Consider the following 11 crystals of three elements. Their elastic constant C11 and minimum optical phonon frequency were calculated using UPET at the PET-MAD-S 1.6+D3(BJ) level, and the results are given in the table.

| crystal | C11 (GPa) | min. optical phonon at Γ (cm⁻¹) |
|---|---|---|
| HfSeS (P3m1) | 129.57 | 122.43 |
| Al2InP3 (I-4m2) | 139.46 | 87.84 |
| SrSiAs2 (I-42d) | 124.11 | 64.75 |
| Al3Ga2As5 (R3m) | 131.58 | 48.02 |
| Al3Sb2As (P3m1) | 100.53 | 47.00 |
| InGeTe3 (R-3) | 71.51 | 39.43 |
| Rb5PF2 (P4/mmm) | 37.25 | 39.16 |
| Sn2AsP (R3m) | 74.72 | 38.80 |
| In6BAs7 (R3m) | 87.79 | 25.45 |
| Hg2SeS (P-4m2) | 75.25 | 22.76 |
| MgZnSe2 (P-6m2) | 91.45 | -96.92 |

The elastic constant C11 and the minimum optical phonon frequency broadly rise together: the crystals with a higher elastic constant C11 are, for the most part, those with a higher minimum optical phonon frequency. Compare MgZnSe2 with InGeTe3: MgZnSe2 has the higher elastic constant C11, 91.45 GPa as against 71.51 GPa, and yet its minimum optical phonon frequency (-96.92 cm⁻¹) is lower than that of InGeTe3 (39.43 cm⁻¹). Taking the 3 crystals that contain aluminium on their own, we find a mean elastic constant C11 of 123.86 GPa. For the remainder the mean is 86.46 GPa.

Negative entries in the table of phonon frequencies are to be read as imaginary frequencies, and their presence shows that the structure, as given, is not stable.